Calculated band gap, ionisation energy and mean nearest-neighbour distance for films with (100) faces

We calculated band gap, ionisation energy and mean nearest-neighbour distance for 7 films with (100) faces with PBE in VASP 6.6.1, and the results are collected in the table below.

```
crystal           crystal structure   film  band gap (eV)  ionisation energy (eV)  mean nearest-neighbour distance (Å)
SiGeO4(100)                 P-42_1m  4.4 Å            3.7                   7.857                               1.6810
TiBrCl(100)                  P4/nmm  6.9 Å            0.6                   4.070                               2.6183
Al2GaP2N(100)                 I-4m2  3.7 Å            1.4                   5.080                               2.0759
MgZnF4(100)                    Cmmm  6.7 Å            4.3                   9.158                               1.9787
Sc2GeTe2Se2(100)               Imm2  8.5 Å            0.6                   4.632                               2.6814
MgCd4TeS4(100)                I-4m2  8.6 Å            1.1                   5.271                               2.5226
AlGaWO6(100)                P-42_1m  4.6 Å            2.5                   7.651                               1.8095
```

The highest ionisation energy in the table belongs to MgZnF4(100), at 9.158 eV, and the lowest to TiBrCl(100), at 4.070 eV. In most cases a larger band gap goes along with a higher ionisation energy. Al2GaP2N(100) and MgCd4TeS4(100) are a case where it does not hold. Al2GaP2N(100) has 1.4 eV for band gap and MgCd4TeS4(100) has 1.1 eV, yet the ionisation energy of Al2GaP2N(100) is lower, at 5.080 eV against 5.271 eV.